Table of effective electron mass, effective hole mass and band gap for crystals of three elements

The following entries cover 8 crystals of three elements. Their effective electron mass, effective hole mass and band gap are calculated values, obtained with PBEsol+D3 in GPAW. The geometries were taken from an earlier relaxation with r2SCAN+D3(BJ). Mean atomic masses are derived from the formulae, not from the calculations.

```
crystal           electron mass (mₑ)  hole mass (mₑ)  band gap (eV)  mean atomic mass (u)
GeSn2Se6 (P-31m)                0.30            0.38            0.3                  87.1
Bi3SbTe6 (Cm)                   0.10            0.13            0.3                 151.4
Te2H16C11 (P-1)                 2.56            1.19            0.4                  13.9
CdPbTe2 (R3m)                   0.28            0.40            0.5                 143.7
SnPbI6 (R3)                     0.99            1.08            0.7                 135.9
HgPbSe2 (R3m)                   0.37            0.98            0.7                 141.4
Al2TeSe (P-6m2)                 0.52            0.35            0.9                  65.1
Hg2ICl (I4mm)                   0.33            0.77            1.7                 140.9
```

The mean atomic mass and the effective electron mass broadly move in opposite directions: where the former is higher, the latter is usually smaller. Compared with GeSn2Se6, HgPbSe2 has the higher mean atomic mass (141.4 u against 87.1 u) and yet the larger effective electron mass (0.37 mₑ against 0.30 mₑ).